The table that follows gathers 12 crystals that contain strontium together with their transverse speed of sound and minimum optical phonon frequency. The values are not measured but calculated, with MACE-MPA-0 as implemented in MACE 0.3.16.

```
crystal     structure  transverse speed of sound (km/s)  min. optical phonon at Γ (cm⁻¹)
SrMgTi2O6       Fm-3m                               4.7                             -256
SrZr2PbO6        Pmm2                               2.8                               50
BaSrZrGeO6      F-43m                               3.9                               43
SrLiNb2O6        Cmmm                               4.1                             -244
SrCaO2           Pnma                               3.1                               44
Sr3Ti2RuO9     P4/mmm                               3.9                              -38
Sr2ZrHfO6        Pmm2                               3.1                               45
SrSn2PbO6       Fm-3m                               3.2                             -178
SrHf2PbO6      P4/mmm                               3.2                              -89
Sr5Sb3O12         P-1                               3.2                               81
KSrTaNbO6       F-43m                               3.8                               48
Sr3GaO          Pm-3m                               2.5                               63
```

By and large, minimum optical phonon frequency and transverse speed of sound run against each other in this table. A counterexample: BaSrZrGeO6 (minimum optical phonon frequency 43 cm⁻¹, transverse speed of sound 3.9 km/s) and SrSn2PbO6 (minimum optical phonon frequency -178 cm⁻¹, transverse speed of sound 3.2 km/s). The minimum optical phonon frequency of BaSrZrGeO6 is higher, yet its transverse speed of sound is higher. Likewise, Sr5Sb3O12 has a higher minimum optical phonon frequency than SrCaO2, at 81 cm⁻¹ against 44 cm⁻¹, while its transverse speed of sound of 3.2 km/s is nonetheless higher than the value of 3.1 km/s for SrCaO2. The 3 crystals that contain zirconium have a mean minimum optical phonon frequency of 46 cm⁻¹, the others one of -63 cm⁻¹. No crystal in the table exceeds Sr5Sb3O12 in minimum optical phonon frequency (81 cm⁻¹), and none falls below SrMgTi2O6 (-256 cm⁻¹). A negative frequency in the table below is my shorthand for an imaginary one, and its presence tells us that this form of the structure is unstable.